A table of minimum direct gaps for crystals of three elements

The table below gives minimum direct gaps for 8 crystals of three elements, calculated with HSE03 using VASP. All structures had already been relaxed with PBE. The calculations here used those structures. Do not count the mean atomic mass among the results. You can work it out from the formula.

| crystal | minimum direct gap (eV) | mean atomic mass (u) |
|---|---|---|
| TiGeO3 (Amm2) | 3.23 | 33.7 |
| RbAsF6 (R-3) | 7.04 | 34.3 |
| ZnGeP2 (I-42d) | 1.94 | 50.0 |
| ZnSeO4 (Pnma) | 3.79 | 34.7 |
| SrTiO3 (Amm2) | 3.72 | 36.7 |
| SnPbO3 (Amm2) | 3.17 | 74.8 |
| GePb3S4 (P4/mmm) | 0.57 | 102.8 |
| HfSnO4 (Cmmm) | 3.50 | 60.2 |

In this set, RbAsF6 has the largest minimum direct gap: 7.04 eV. GePb3S4 lies at the other end, with 0.57 eV. The mean atomic mass and the minimum direct gap tend to move in opposite directions in this table. A crystal with a higher mean atomic mass will most often have a smaller minimum direct gap. A few may break the pattern.

Not every pair follows the trend. For ZnSeO4 the mean atomic mass is 34.7 u and the minimum direct gap is 3.79 eV. For TiGeO3 they are 33.7 u and 3.23 eV. So ZnSeO4 has the higher mean atomic mass, but its minimum direct gap is larger. Compare TiGeO3 and RbAsF6. Their mean atomic mass is nearly the same: 33.7 u and 34.3 u. Their minimum direct gap is clearly not: 3.23 eV and 7.04 eV.